Crystals of space group C2/m that contain fluorine and their calculated bulk modulus, shear modulus, lattice parameter b and lattice parameter c

Listed below are the bulk modulus, shear modulus, lattice parameter b and lattice parameter c of 7 crystals of space group C2/m that contain fluorine. The values were calculated with the unnamed plane-wave code at the PBE level.

```
crystal     bulk modulus (GPa)  shear modulus (GPa)   b (Å)  c (Å)
Na2MnFeF6                 53.8                19.02  3.1776   7.61
K2MgSnF6                  41.5                17.60  3.3535   8.19
MnAl2FeF10                96.2                41.15  3.6272   9.89
MnGa2FeF10                87.8                33.29  3.7874  10.07
K2MgFeF6                  53.1                26.71  3.2174   7.77
Na2FeCoF6                 56.9                22.02  3.0908   7.55
K2MgMnF6                  51.8                26.27  3.2273   7.89
```

No crystal deviates from the common order: the sequence by lattice parameter b is the same as the sequence by lattice parameter c. The lattice parameters b range from 3.0908 Å for Na2FeCoF6 to 3.7874 Å for MnGa2FeF10.